# Band gap and mean nearest-neighbour distance across films with (0001) faces that contain nitrogen

For 9 films with (0001) faces that contain nitrogen, the band gap and mean nearest-neighbour distance were calculated with PBE, using VASP 6.6.1. The results are collected in the table that follows.

| crystal | crystal structure | film | band gap (eV) | mean nearest-neighbour distance (Å) |
|---|---|---|---|---|
| Sn3N4(0001) | P6_3/m | 6.9 Å | 0.261 | 2.0162 |
| Al5Ga2N7(0001) | – | 15 Å, Ga at the surface | 2.196 | 1.9143 |
| Cr2CN(0001) | P-3m1 | 8.1 Å | 0.000 | 1.9037 |
| Sc2Al5N7(0001) | – | 15 Å, Sc at the surface | 2.220 | 1.9145 |
| Ge3N4(0001) | – | 8 Å, N at the surface | 0.685 | 1.8133 |
| AlN(0001) | P6_3/mmc | 12.6 Å | 3.259 | 1.9131 |
| Ge15P2N18(0001) | – | 8 Å, P at the surface | 0.958 | 1.8396 |
| Ge15As2N18(0001) | – | 8 Å, As at the surface | 0.916 | 1.8478 |
| Al5In2N7(0001) | – | 15 Å, In at the surface | 0.355 | 1.9337 |

Knowing the band gap of one of these crystals says little about its mean nearest-neighbour distance. The spread in mean nearest-neighbour distance is bounded by Ge3N4(0001), at 1.8133 Å, and Sn3N4(0001), at 2.0162 Å.